Table of band gap, lattice parameter a and effective hole mass for crystals of space group P312

Here 13 crystals of space group P312 are listed with band gap, lattice parameter a and effective hole mass. These values were calculated in VASP 6.6.1 with r2SCAN. The mean atomic mass is not a calculated result. It follows from the formula.

```json
[
  {"crystal": "CaHfMoO6", "band gap (eV)": 2.981, "a (Å)": 5.2897, "hole mass (mₑ)": 4.7, "mean atomic mass (u)": 45.6},
  {"crystal": "CaSbAsO6", "band gap (eV)": 3.837, "a (Å)": 5.0591, "hole mass (mₑ)": 3.6, "mean atomic mass (u)": 37.0},
  {"crystal": "GeSnO4", "band gap (eV)": 3.131, "a (Å)": 5.4068, "hole mass (mₑ)": 3.2, "mean atomic mass (u)": 42.6},
  {"crystal": "SiGeO4", "band gap (eV)": 4.999, "a (Å)": 5.0775, "hole mass (mₑ)": 2.1, "mean atomic mass (u)": 27.5},
  {"crystal": "SrHf2Si6PbO18", "band gap (eV)": 4.571, "a (Å)": 6.6245, "hole mass (mₑ)": 1.9, "mean atomic mass (u)": 39.6},
  {"crystal": "SrGeTeS6", "band gap (eV)": 0.418, "a (Å)": 6.2740, "hole mass (mₑ)": 1.8, "mean atomic mass (u)": 53.4},
  {"crystal": "HfCdMoO6", "band gap (eV)": 2.490, "a (Å)": 5.2875, "hole mass (mₑ)": 1.2, "mean atomic mass (u)": 53.6},
  {"crystal": "HgSbAsO6", "band gap (eV)": 1.136, "a (Å)": 5.0950, "hole mass (mₑ)": 1.0, "mean atomic mass (u)": 54.8},
  {"crystal": "MoSnPbO6", "band gap (eV)": 1.081, "a (Å)": 5.3551, "hole mass (mₑ)": 0.7, "mean atomic mass (u)": 57.5},
  {"crystal": "PbSbAsO6", "band gap (eV)": 2.652, "a (Å)": 5.1137, "hole mass (mₑ)": 0.6, "mean atomic mass (u)": 55.5},
  {"crystal": "NbPbAsO6", "band gap (eV)": 1.556, "a (Å)": 5.1847, "hole mass (mₑ)": 0.6, "mean atomic mass (u)": 52.3},
  {"crystal": "TaPbAsO6", "band gap (eV)": 1.974, "a (Å)": 5.1542, "hole mass (mₑ)": 0.6, "mean atomic mass (u)": 62.1},
  {"crystal": "GaBiTeO6", "band gap (eV)": 2.826, "a (Å)": 5.1679, "hole mass (mₑ)": 0.6, "mean atomic mass (u)": 55.8}
]
```

In the table, 5 crystals contain lead. Their mean effective hole mass is 0.9 mₑ, against 2.3 mₑ for the rest. Where the effective hole mass is larger, the mean atomic mass is usually lower. The tendency fails for CaHfMoO6 and SiGeO4. The effective hole mass is 4.7 mₑ for CaHfMoO6 and 2.1 mₑ for SiGeO4. The mean atomic mass is 45.6 u for CaHfMoO6 and 27.5 u for SiGeO4, so that of CaHfMoO6 is higher.